Work function and density of states near the Fermi level of films that contain oxygen

The table below lists the work function and density of states near the Fermi level of 17 films that contain oxygen, all calculated with PBEsol in GPAW. Before these calculations, the crystal structures had been relaxed with PBE.

| crystal | crystal structure | film | work function (eV) | DOS within 0.2 eV of the Fermi level (states/eV per atom) |
|---|---|---|---|---|
| Hf3O8(010) | Cmmm | 11.2 Å | 6.9 | 1.203 |
| TiRuO4(100) | Cmmm | 6.5 Å | 5.9 | 0.611 |
| Ir2SO3(100) | – | 9 Å, S at the surface | 5.4 | 0.521 |
| TaMoO4(001) | P2_1/c | 7.4 Å | 5.2 | 0.331 |
| Cu4SO3(101) | – | 10 Å, S at the surface | 5.1 | 0.474 |
| CuO(101) | P4_2/mmc | 10.2 Å | 5.1 | 0.605 |
| Ti3Nb3Se2O10(100) | – | 10 Å, Se at the surface | 5.1 | 0.539 |
| TiNbO4(100) | – | 10 Å, O at the surface | 5.1 | 0.444 |
| Ir2SeO3(100) | – | 9 Å, Se at the surface | 5.0 | 0.641 |
| IrO2(001) | rutile | 4.8 Å | 4.9 | 1.063 |
| Cu4SeO3(101) | – | 10 Å, Se at the surface | 4.8 | 0.484 |
| Sn3Se2O4(100) | – | 7 Å, Se at the surface | 4.7 | 0.190 |
| LiInO(110) | – | 9 Å, In at the surface | 4.2 | 0.164 |
| SrCuO2(001) | Cmcm | 6.0 Å | 3.5 | 0.729 |
| Ti2O3(0001) | R-3c | 7.0 Å | 3.1 | 1.246 |
| Zr3SO2(110) | – | 8 Å, O at the surface | 2.7 | 0.915 |
| Sr2CrO4(001) | I4/mmm | 19.1 Å | 2.6 | 0.411 |

In terms of work function, the table spans from Sr2CrO4(001), at 2.6 eV, up to Hf3O8(010), at 6.9 eV. The density of states near the Fermi level does not follow the work function in any recognizable way across these crystals.